**Table of minimum direct gaps for crystals with the antifluorite structure**

I calculated the minimum direct gaps of 10 crystals with the antifluorite structure with PBEsol, using FLEUR, and collected the results in the following table. Before these calculations, all structures had been relaxed with r2SCAN. The mean atomic mass in the table was not a result of the calculations but followed directly from the formula of each crystal.

```
crystal,mean atomic mass (u),minimum direct gap (eV)
Li2O,10,5.4
Li2Se,31,3.3
K2O,31,2.3
K2S,37,2.5
Na2Se,42,2.0
K2Se,52,2.2
Rb2S,68,2.3
K2Te,69,2.1
Rb2Se,83,2.1
Rb2Te,100,2.0
```

Along the series Li2Se 3.3 eV, Na2Se 2.0 eV, K2Se 2.2 eV, Rb2Se 2.1 eV, in which one element moved down its group, the minimum direct gap did not follow a single direction. Crystals with a higher mean atomic mass tended to have a smaller minimum direct gap. The trend was broken by Rb2S and Na2Se: although the mean atomic mass of Rb2S (68 u) was higher than that of Na2Se (42 u), its minimum direct gap (2.3 eV) was larger than that of Na2Se (2.0 eV).